## Band gap, effective electron mass and mean nearest-neighbour distance for a set of crystals of two elements

Values: band gap, effective electron mass and mean nearest-neighbour distance of 7 crystals of two elements, obtained from SCAN calculations run in VASP 6.6.1.

\begin{tabular}{lrrr}
\hline
crystal & band gap (eV) & electron mass (mₑ) & mean nearest-neighbour distance (Å) \\
\hline
ZnSe (P6\_422) & 1.2 & 0.10 & 2.4869 \\
Si3P4 (P-43m) & 0.7 & 0.41 & 2.2674 \\
In2O3 (Pbcn) & 1.5 & 0.17 & 2.1428 \\
Sc2O3 (Pbcn) & 4.1 & 1.41 & 2.0700 \\
Sn3N4 (I-43d) & 0.5 & 0.09 & 2.0531 \\
ZrO2 (Pbcn) & 4.9 & 1.61 & 2.0427 \\
CrO (P4\_2/mmc) & 1.7 & 0.86 & 1.9852 \\
\hline
\end{tabular}

Where the effective electron mass is larger, the band gap tends to be larger too. The trend fails for Si3P4 against ZnSe. With the larger effective electron mass (0.41 mₑ against 0.10 mₑ), Si3P4 has the smaller band gap (0.7 eV against 1.2 eV). For the 4 crystals that contain oxygen, the effective electron mass averages 1.01 mₑ. For the others it averages 0.20 mₑ. The effective electron mass ranges from 0.09 mₑ for Sn3N4 to 1.61 mₑ for ZrO2.